## Crystals of space group P4/mmm: formation energy and mean nearest-neighbour distance

I calculated the formation energy and mean nearest-neighbour distance of 10 crystals of space group P4/mmm with r2SCAN, running the unnamed code, and set out the values in the table below. The mean atomic mass in the table is not a result of the calculations. It follows directly from the chemical formula.

<table>
<tr><th>crystal</th><th>formation energy (eV/atom)</th><th>mean nearest-neighbour distance (Å)</th><th>mean atomic mass (u)</th></tr>
<tr><td>LiGe2BiO6</td><td>-1.576</td><td>2.01</td><td>45.7</td></tr>
<tr><td>ZrGeO4</td><td>-2.249</td><td>2.12</td><td>38.0</td></tr>
<tr><td>Sr2TiNbO6</td><td>-3.292</td><td>2.13</td><td>41.2</td></tr>
<tr><td>Mg2HfNbO6</td><td>-2.561</td><td>2.15</td><td>41.6</td></tr>
<tr><td>LiSn2BiO6</td><td>-1.535</td><td>2.16</td><td>54.9</td></tr>
<tr><td>KSrNb2O6</td><td>-2.984</td><td>2.17</td><td>40.9</td></tr>
<tr><td>LiPb2BiO6</td><td>-0.905</td><td>2.26</td><td>72.6</td></tr>
<tr><td>FePbO2</td><td>-0.678</td><td>2.42</td><td>73.8</td></tr>
<tr><td>TaAl5Rh4</td><td>-0.986</td><td>2.60</td><td>72.8</td></tr>
<tr><td>Ba6GaBiO2</td><td>-1.533</td><td>2.94</td><td>113.5</td></tr>
</table>

The highest formation energy in the table belongs to FePbO2 and the lowest to Sr2TiNbO6. Looking down the table, I see that the crystals with a higher mean atomic mass mostly show a higher formation energy too. I note an exception in Sr2TiNbO6 and ZrGeO4. Although Sr2TiNbO6 has a higher mean atomic mass (41.2 u) than ZrGeO4 (38.0 u), its formation energy of -3.292 eV/atom is lower than the -2.249 eV/atom found for ZrGeO4. In the series LiGe2BiO6 -1.576 eV/atom, LiSn2BiO6 -1.535 eV/atom, LiPb2BiO6 -0.905 eV/atom, where only one element changes, passing down a group of the periodic table, the formation energy rises at each step. The mean formation energy is -2.946 eV/atom for the 3 crystals that contain niobium and -1.352 eV/atom for all the others.